Using WC as implemented in SIESTA 5.4.2, the lattice parameter c and formation energy of 6 crystals of space group P6/mmm that contain zinc were calculated. The results are shown below. Unlike the other columns, the mean atomic mass comes from the formula alone and not from the calculations.

| crystal | c (Å) | mean atomic mass (u) | formation energy (eV/atom) |
|---|---|---|---|
| YZn5 | 4.135 | 69 | -0.3122 |
| CaZn5 | 4.160 | 61 | -0.2469 |
| SrZn5 | 4.141 | 69 | -0.2166 |
| YZn3C2 | 3.314 | 52 | 0.5342 |
| LaZn3C2 | 3.280 | 60 | 0.5642 |
| ScZn3C2 | 3.243 | 44 | 0.6096 |

Where the mean atomic mass is higher, the formation energy is mostly lower. Not every pair follows the pattern. For SrZn5 and CaZn5, the mean atomic masses are 69 u and 61 u, so SrZn5 has the higher mean atomic mass, yet the formation energies are -0.2166 eV/atom and -0.2469 eV/atom, and the formation energy of SrZn5 is the higher one.